# Mean nearest-neighbour distance, density and formation energy in a set of crystals that contain chlorine

We calculated the mean nearest-neighbour distance, density and formation energy of 13 crystals that contain chlorine with PET-OMat-S, using UPET 0.3.1, and the results are collected in the table. The mean atomic mass is not a calculated result. It follows directly from the formula.

| crystal | structure | mean nearest-neighbour distance (Å) | density (g/cm³) | formation energy (eV/atom) | mean atomic mass (u) |
|---|---|---|---|---|---|
| K2Na4MnCl8 | I4/mmm | 2.782 | 2.033 | −1.8361 | 34 |
| NaLiCl2 | P4/mmm | 2.731 | 2.052 | −1.9219 | 25 |
| Li2BrCl | Amm2 | 2.602 | 2.598 | −1.7232 | 32 |
| Li3AgCl4 | R-3m | 2.615 | 3.055 | −1.6010 | 34 |
| K2ScAuCl6 | Fm-3m | 2.758 | 3.114 | −1.7558 | 53 |
| Sr2CuI2Cl4 | I4/mmm | 2.612 | 3.404 | −1.6482 | 70 |
| CdCl2 | Pnnm | 2.632 | 3.883 | −1.2472 | 61 |
| Li3AuCl4 | I4/mmm | 2.579 | 3.904 | −1.4423 | 45 |
| Cs2Sn2IBr4Cl | P4/mmm | 3.155 | 3.921 | −1.3620 | 99 |
| ZnTl2Cl4 | P2_1 | 2.556 | 4.513 | −1.2781 | 88 |
| Cu3Ag2BrCl4 | R3m | 2.410 | 4.565 | −0.5010 | 63 |
| Li2Ta2P3Cl3 | Amm2 | 2.525 | 5.130 | −0.6699 | 58 |
| Cd4Bi6ICl | C2 | 2.861 | 6.906 | −0.1596 | 155 |

On the whole, crystals with a higher density also have a higher formation energy, though the pattern is not without exceptions. The tendency does not always hold. For Cs2Sn2IBr4Cl the density is 3.921 g/cm³, for CdCl2 it is 3.883 g/cm³. The formation energy of Cs2Sn2IBr4Cl is −1.3620 eV/atom, which is lower than the −1.2472 eV/atom of CdCl2. The formation energy spans from −1.9219 eV/atom for NaLiCl2 up to −0.1596 eV/atom for Cd4Bi6ICl. ZnTl2Cl4 and Cu3Ag2BrCl4 have nearly the same density, 4.513 g/cm³ and 4.565 g/cm³, yet their formation energies differ clearly: −1.2781 eV/atom against −0.5010 eV/atom.